# Calculated mean nearest-neighbour distance and formation energy of crystals that contain oxygen

This table holds calculated mean nearest-neighbour distance and formation energy for 20 crystals that contain oxygen. I ran the calculations in MACE at the MACE-MPA-0 level. No calculation was needed for the mean atomic mass, since the formula fixes it. These results say nothing about whether each crystal can be made. Some of the crystals have so far been described only on paper.

```
crystal                 mean atomic mass (u)  mean nearest-neighbour distance (Å)  formation energy (eV/atom)
Ba2H3NO6 (P-62m)                        32.3                                 1.38                      −1.710
Ti3GeO8 (R3m)                           28.7                                 1.79                      −2.812
SiGe3O8 (Pmm2)                          31.2                                 1.84                      −2.020
InCu7O4 (C2/m)                          52.0                                 1.90                      −0.510
Al5BO (C2)                              23.1                                 1.95                      −0.432
SiSn3O8 (Pmmm)                          42.7                                 1.97                      −1.924
Ti2TaRuO8 (Immm)                        42.1                                 1.99                      −2.638
SrHfAl2O6 (I-42m)                       41.6                                 1.99                      −3.162
Hf3TiO8 (Immm)                          59.3                                 2.03                      −3.558
HfZnO3 (R32)                            58.4                                 2.04                      −2.761
Hf3SnO8 (Immm)                          65.2                                 2.10                      −3.218
ZnCdO2 (P-6m2)                          52.4                                 2.17                      −1.213
SrZrO3 (Amm2)                           45.4                                 2.18                      −3.357
Sr2ZrHfO6 (Pmma)                        54.1                                 2.18                      −3.477
Ba2ScTaO6 (Fm-3m)                       59.7                                 2.21                      −3.337
TaAsO (P2_1/c)                          90.6                                 2.22                      −1.349
BaSr2Sn4PbO12 (P4/mmm)                  59.3                                 2.23                      −2.134
PrTiSO2 (P4/mmm)                        50.6                                 2.23                      −2.553
GdO (zinc blende)                       86.6                                 2.32                      −2.829
BaSr2O3 (P-3m1)                         60.1                                 2.64                      −2.751
```

In this table the largest mean nearest-neighbour distance belongs to BaSr2O3, with 2.64 Å, and the smallest mean nearest-neighbour distance to Ba2H3NO6, with 1.38 Å. As a rule, the mean atomic mass and the mean nearest-neighbour distance rise together in this table, though not in every case.

The tendency does not hold for Hf3SnO8 and PrTiSO2. The mean atomic mass of Hf3SnO8 is higher (65.2 u against 50.6 u), but its mean nearest-neighbour distance (2.10 Å) is smaller than that of PrTiSO2 (2.23 Å). The mean nearest-neighbour distance of Hf3TiO8 is 2.03 Å and that of BaSr2O3 is 2.64 Å, although the mean atomic mass of the two hardly differs (59.3 u and 60.1 u).